### Density of states near the Fermi level, surface energy and work function computed for films with (001) faces that contain silicon

The table listed the density of states near the Fermi level, surface energy and work function of 7 films with (001) faces that contain silicon, calculated with r2SCAN in GPAW.

```
crystal           crystal structure    film  DOS within 0.2 eV of the Fermi level (states/eV per atom)  surface energy (J/m²)  work function (eV)
HfNi2Si(001)                   Pmma  18.1 Å                                                       0.63                  2.650               4.078
Ta2NbSi6(001)                  C222  13.1 Å                                                       0.61                  2.529               4.188
TiTa2Si3Ge3(001)                 C2  20.0 Å                                                       0.46                  2.277               4.222
CrMoSi2(001)                   P2_1   4.7 Å                                                       0.79                  2.194               4.063
ZrTiSi4(001)                   P2/c   4.3 Å                                                       0.46                  1.781               3.640
Ni2SiGe(001)                 P2_1/m  17.0 Å                                                       0.33                  1.550               4.572
NiSi(001)                     P2_13  11.2 Å                                                       0.31                  0.837               4.782
```

- Crystals with a larger work function tended to have a lower density of states near the Fermi level.
- Not every crystal followed this tendency. HfNi2Si(001), with a work function of 4.078 eV, had a larger work function than ZrTiSi4(001) (3.640 eV), yet its density of states near the Fermi level of 0.63 states/eV per atom was higher than the 0.46 states/eV per atom of ZrTiSi4(001).
- A mean work function of 4.477 eV was found for the 3 crystals that contain nickel, compared with 4.028 eV for the remainder.